The values of maximum gap near the Fermi level and change in volume per atom shown here for 13 point defects in crystals that contain aluminium were obtained from calculations with r2SCAN, run in the unnamed code.

| crystal | crystal structure | defect | max. gap near the Fermi level (eV) | change in volume (%) |
|---|---|---|---|---|
| AlAs | zinc blende | 12.5% Bi | 1.06 | 4.5 |
| AlAg2BS4 | I-4 | Ga-doped, cell of 40 atoms | 2.46 | 2.7 |
| Al3GaO6 | R3 | Sn-doped, cell of 40 atoms | 3.79 | 2.7 |
| GaAlN2 | R-3m | 25% Ge | 0.96 | 2.6 |
| AlGaInP3 | C2 | Sn-doped, cell of 36 atoms | 1.65 | 1.7 |
| Al2GaAsP2 | I-4m2 | 5.56% Pb | 1.09 | 1.6 |
| Al4C3 | R-3m | In-doped, cell of 63 atoms | 1.76 | 1.2 |
| AlGaInAs3 | Cm | Mg-doped, cell of 36 atoms | 1.01 | 0.9 |
| ScAl2N3 | P6_3mc | 4.17% C | 1.80 | 0.6 |
| Sc2AlN3 | P4/mmm | O-doped, cell of 48 atoms | 0.67 | −0.1 |
| Mg2AlAgTe4 | I-42m | Zn-doped, cell of 40 atoms | 2.26 | −0.2 |
| Al4SeC2S | I-4 | Cl-doped, cell of 64 atoms | 1.84 | −0.2 |
| AlCd2AgTe4 | Amm2 | 25% Fe | 0.36 | −2.5 |

In change in volume per atom, the table spans from AlCd2AgTe4 with 25% Fe, at −2.5 %, up to AlAs with 12.5% Bi, at 4.5 %. Within this set, there is no evident tendency linking change in volume per atom with maximum gap near the Fermi level. Of the crystals in the table, 3 contain silver. Their mean change in volume per atom is 0.0 %, against 1.6 % for the others.